Thallium-doped crystals that contain silicon: change in volume per atom and substitution energy

This memo covers 6 thallium-doped crystals that contain silicon. Their change in volume per atom and substitution energy were calculated with the unnamed plane-wave code using r2SCAN, and the results are tabulated below.

| crystal | crystal structure | defect | change in volume (%) | substitution energy (eV) |
|---|---|---|---|---|
| WSi2 | P6_222 | Tl-doped, cell of 27 atoms | 3.273 | 3.6 |
| SiB3 | Imma | Tl-doped, cell of 64 atoms | 1.778 | 2.8 |
| Sc2AlSi2 | P4/mbm | Tl-doped, cell of 30 atoms | 1.591 | 1.4 |
| CdCuAgSiS4 | I-4 | Tl-doped, cell of 32 atoms | 1.522 | 1.3 |
| ZnCdSi2As4 | I-4 | Tl-doped, cell of 40 atoms | 1.265 | 1.7 |
| Si2Ge5Sn | P3m1 | Tl-doped, cell of 32 atoms | -0.143 | 0.7 |

The largest change in volume per atom belongs to Tl-doped WSi2 (3.273 %) and the smallest to Tl-doped Si2Ge5Sn (-0.143 %). The data suggest that the change in volume per atom is generally larger for crystals with a higher substitution energy. Compare Tl-doped ZnCdSi2As4 with Tl-doped Sc2AlSi2: substitution energy 1.7 eV against 1.4 eV, change in volume per atom 1.265 % against 1.591 %. Here the higher substitution energy comes with a smaller change in volume per atom, contrary to the tendency. All defects are taken as neutral. Energies refer to exchange of atoms with the pure elements.